### Table of band gaps for crystals of space group R3m that contain sulfur

For 9 crystals of space group R3m that contain sulfur, the band gaps below were calculated with LDA in VASP 6.6.1. Structure relaxation was done separately, with PBE. Unlike the other columns, the mean atomic mass follows directly from the formula.

| crystal | mean atomic mass (u) | band gap (eV) |
|---|---|---|
| Hf4SeS7 | 84.8 | 0.41 |
| SnPbTeS | 121.4 | 0.22 |
| SrSnS3 | 60.5 | 0.31 |
| Y4CdAs4S | 80.0 | 0.89 |
| Zn2SeS | 60.4 | 1.15 |
| In2CS | 68.4 | 0.00 |
| MgZn3CdS5 | 49.3 | 1.41 |
| ZnPbSeS | 95.9 | 1.00 |
| V4SeS7 | 42.3 | 0.00 |

No clear trend links band gap and mean atomic mass across these crystals. The 3 crystals that contain zinc have a mean band gap of 1.19 eV, the others one of 0.30 eV. Measured band gaps are usually larger than those from LDA. Calculations of this kind do not show whether all of these crystals can be made, and some exist only on paper.